# Calculated change in volume per atom and distance to the site's neighbours for point defects in crystals that contain cobalt

Values of change in volume per atom and distance to the site's neighbours for 12 point defects in crystals that contain cobalt are given below. They were computed with SevenNet using SevenNet-l3i5.

```
crystal     crystal structure                                                               defect  change in volume (%)  mean distance to neighbours (Å)
CoPdSO                    R3m                                            N-doped, cell of 28 atoms                −0.723                           1.9618
Co                        fcc                                           Be-doped, cell of 27 atoms                −1.346                           2.4808
Co3IrSi3Ge                 R3                                           Cu-doped, cell of 32 atoms                −0.517                           2.6018
TaCo6W                  P-6m2                                                             16.7% Ni                 0.234                           2.5519
MnAlCo2               Heusler                                                             6.25% Ni                 0.322                           2.5089
Al2CoNi                  Cmmm  Ga-doped, +0.5% biaxial strain in the (001) plane, cell of 32 atoms                 1.546                           2.7092
Co7Rh3                   P3m1                                                             14.3% Fe                −0.252                           2.5246
Ti2FeCo                P4/mmm                                                               25% Mn                 0.268                           2.5537
Lu2Al8Co               P4/mmm                                           La-doped, cell of 33 atoms                 2.301                           3.0543
FeCo                CsCl type                                           Li-doped, cell of 32 atoms                −1.350                           2.4443
FeCoNiPt                 P2/m                                                             12.5% Zn                 0.255                           2.6497
Fe2CoPt                 P-6m2                                                             11.1% Al                 0.811                           2.6338
```

Distance to the site's neighbours and change in volume per atom tend to rise together across the table. Cu-doped Co3IrSi3Ge departs from the tendency relative to MnAlCo2 with 6.25% Ni: distance to the site's neighbours 2.6018 Å against 2.5089 Å, change in volume per atom −0.517 % against 0.322 %. Its change in volume per atom is thus smaller although its distance to the site's neighbours is larger.